This brief collects calculated values of mean nearest-neighbour distance and shear modulus for 13 crystals that contain nitrogen. All calculations were done with PET-OMAD-S in UPET.

| crystal | mean nearest-neighbour distance (Å) | shear modulus (GPa) |
|---|---|---|
| Sc2Al3Ga2N7 (Cm) | 2.0307 | 150 |
| Sc6AlInN8 (P-42m) | 2.0435 | 47 |
| Hf3W3C2N4 (P321) | 2.1994 | 185 |
| TaNbN2 (P4/mmm) | 2.1881 | 154 |
| B5P3N2 (Imm2) | 1.7096 | 185 |
| Al2GaAs2N (P3m1) | 2.1738 | 33 |
| Ga7BN8 (Pm) | 1.8255 | 114 |
| TaNbV4N6 (Amm2) | 2.0678 | 188 |
| Zr2Ti2NbN5 (Immm) | 2.1690 | 134 |
| ZrHf2N2 (R-3m) | 2.2364 | 106 |
| ScAl2GaN4 (P-42m) | 1.9377 | 75 |
| Mg2Be4PN3 (Cm) | 1.8568 | 82 |
| Ta3Nb2N5 (Amm2) | 2.2064 | 197 |

Of all entries, B5P3N2 shows the smallest mean nearest-neighbour distance, 1.7096 Å, while ZrHf2N2 shows the largest, 2.2364 Å. The shear modulus does not follow the mean nearest-neighbour distance in any clear way across this set. Compare TaNbN2 (mean nearest-neighbour distance 2.1881 Å, shear modulus 154 GPa) with Al2GaAs2N (mean nearest-neighbour distance 2.1738 Å, shear modulus 33 GPa): the first property is nearly equal, the second is not.